We calculate the band gaps of 9 crystals of space group R32 with PBEsol in CP2K, and the table below gives the results. Before these calculations, r2SCAN relaxes all crystal structures. The formula alone gives the mean atomic mass, so this column is not a calculated result.

```
crystal    mean atomic mass (u)  band gap (eV)
Co5Mo3                     72.8          0.000
Ru5Mo3                     99.2          0.000
Co2Ru3Mo3                  88.6          0.000
Nb3Ga2W3                  121.2          0.000
LaAl2AsO6                  36.4          1.054
SrTiAl2O6                  28.5          1.889
SrZrAl2O6                  32.9          3.549
SrHfAl2O6                  41.6          3.800
LuScO3                     53.6          4.231
```

With one element moving down its group, the band gap rises each time, as the series SrTiAl2O6 1.889 eV, SrZrAl2O6 3.549 eV, SrHfAl2O6 3.800 eV shows. The mean atomic mass tends to fall as the band gap rises: where the band gap is larger, the mean atomic mass is mostly lower. The tendency does not hold for LuScO3 and SrTiAl2O6. Although LuScO3 has the larger band gap of the two, 4.231 eV against 1.889 eV, its mean atomic mass of 53.6 u is higher than the 28.5 u of SrTiAl2O6. The 5 crystals that contain oxygen have a mean band gap of 2.905 eV, the others one of 0.000 eV.

PBEsol usually gives band gaps smaller than those measured.